Below are 9 single layers. For each one the table gives the ionisation energy, band gap and electron affinity, as calculated with PBE in GPAW. Structure relaxation was done separately, with PBEsol, ahead of the calculations reported here.

```
crystal     ionisation energy (eV)  band gap (eV)  electron affinity (eV)
SnPbO2                         4.7          2.525                     2.2
HgBiSeS2                       5.0          0.790                     4.2
PtSe2                          5.7          1.409                     4.3
ZrHf3S12                       5.9          1.054                     4.9
GeSnSe2S2                      6.0          0.462                     5.6
HfSn3Se3S5                     6.2          0.441                     5.7
Li3Ga2FeS6                     6.3          0.272                     6.0
HfSn3Se2S6                     6.4          0.604                     5.8
NaBiCl4                        7.5          2.847                     4.7
```

Crystals with a larger electron affinity tend to have a smaller band gap, though there are exceptions. Counterexample: NaBiCl4, electron affinity 4.7 eV, band gap 2.847 eV, against HgBiSeS2, electron affinity 4.2 eV, band gap 0.790 eV. The electron affinity is larger for NaBiCl4, the band gap larger.